This table gives the substitution energy and change in volume per atom of 12 antimony-doped crystals as calculated with PET-OMAD-S in UPET 0.3.1.

<table>
<tr><th>crystal</th><th>crystal structure</th><th>defect</th><th>substitution energy (eV)</th><th>change in volume (%)</th></tr>
<tr><td>Si2GeSn</td><td>P3m1</td><td>Sb-doped, cell of 32 atoms</td><td>0.31</td><td>0.25</td></tr>
<tr><td>NbReSi</td><td>P-62m</td><td>Sb-doped, cell of 27 atoms</td><td>2.84</td><td>3.48</td></tr>
<tr><td>Ni3Si</td><td>Cu3Au type</td><td>Sb-doped, cell of 32 atoms</td><td>1.80</td><td>2.36</td></tr>
<tr><td>SnC</td><td>R-3m</td><td>Sb-doped, cell of 28 atoms</td><td>0.75</td><td>0.38</td></tr>
<tr><td>Ga2InN3</td><td>P3m1</td><td>Sb-doped, cell of 36 atoms</td><td>1.70</td><td>0.69</td></tr>
<tr><td>Si</td><td>I4_1/amd</td><td>Sb-doped, cell of 48 atoms</td><td>0.79</td><td>1.74</td></tr>
<tr><td>MgCu4Sn</td><td>F-43m</td><td>Sb-doped, cell of 24 atoms</td><td>0.31</td><td>0.49</td></tr>
<tr><td>CsBi2</td><td>cubic Laves</td><td>Sb-doped, cell of 24 atoms</td><td>0.07</td><td>−0.71</td></tr>
<tr><td>Se</td><td>C2</td><td>Sb-doped, +2% biaxial strain in the (11-20) plane, cell of 24 atoms</td><td>−0.24</td><td>0.77</td></tr>
<tr><td>SiGe7</td><td>P3m1</td><td>Sb-doped, cell of 48 atoms</td><td>0.64</td><td>1.51</td></tr>
<tr><td>Pb2SeS</td><td>P4/mmm</td><td>Sb-doped, +0.75% biaxial strain in the (001) plane, cell of 32 atoms</td><td>1.56</td><td>0.55</td></tr>
<tr><td>MoSi3C4</td><td>P3m1</td><td>Sb-doped, cell of 32 atoms</td><td>3.34</td><td>2.76</td></tr>
</table>

The largest change in volume per atom in this set belongs to Sb-doped NbReSi (3.48 %) and the smallest to Sb-doped CsBi2 (−0.71 %). Crystals with a larger change in volume per atom tend to have a higher substitution energy as well. The tendency does not hold for Sb-doped Se compared with Sb-doped SnC. With 0.77 % its change in volume per atom is larger than the 0.38 % of Sb-doped SnC, while its substitution energy of −0.24 eV is lower than 0.75 eV. Each defect is taken as neutral, and any atom added or removed is exchanged with the pure element.